## Band gap and formation energy of crystals that contain iodine

For 8 crystals that contain iodine, the band gap and formation energy below were calculated with PBE in GPAW 26.7.0. The column for mean atomic mass is derived from the formula alone.

```
crystal             band gap (eV)  mean atomic mass (u)  formation energy (eV/atom)
InI (Cmcm)                    1.4                   121                       -0.58
V2Se8I (I422)                 0.0                    78                       -0.46
Cs2Ba2I3Cl3 (Pmmm)            3.8                   103                       -2.04
Cs6IClO2 (P-6m2)              1.7                    99                       -1.34
CuI (Cmcm)                    0.2                    95                        0.02
SrBIF4 (F-43m)                4.4                    43                       -2.74
MnNiPI (P3m1)                 0.0                    68                       -0.08
MnHgPI (P3m1)                 0.0                   103                       -0.05
```

The formation energy tends to be lower where the band gap is larger. Compare CuI and V2Se8I: the band gap is 0.2 eV against 0.0 eV, the formation energy 0.02 eV/atom against -0.46 eV/atom, so CuI combines a larger band gap with a formation energy that is higher.